Elastic constant C44, mean nearest-neighbour distance and elastic constant C13 for a set of crystals of space group P6/mmm

All values in the table are calculated. They cover the elastic constant C44, mean nearest-neighbour distance and elastic constant C13 of 17 crystals of space group P6/mmm and come from MACE-MPA-0 runs in MACE.

```
crystal,C44 (GPa),mean nearest-neighbour distance (Å),C13 (GPa)
GdAg3Si2,34.2,2.77,60
HfCo6Si6,90.8,2.36,112
CdRe3Ge2,40.0,2.63,91
BaSrPt10,66.8,2.79,129
Y3ScB8,125.5,2.12,75
HfCo3C2,208.9,2.12,199
HfB2,267.8,2.05,129
MgCo6Si6,74.7,2.36,99
BaLi9Co2,8.2,2.66,11
ThAl2,78.8,2.79,65
YGa2,57.1,2.69,48
NdMn6Si6,86.4,2.48,53
FeNiSn2,48.5,2.65,54
LaEuAl6Ru4,69.5,2.66,102
KNi2Hg9,9.7,2.87,18
GaCo3Ge2,76.7,2.42,84
KFe2Hg9,11.1,2.91,18
```

In most cases a crystal with a higher elastic constant C13 also has a higher elastic constant C44. One exception is BaSrPt10, whose elastic constant C13 of 129 GPa is higher than the 75 GPa of Y3ScB8, whilst its elastic constant C44, 66.8 GPa, is lower than 125.5 GPa. Averaged over the 3 crystals that contain hafnium, the elastic constant C13 is 147 GPa. For the others it is 65 GPa.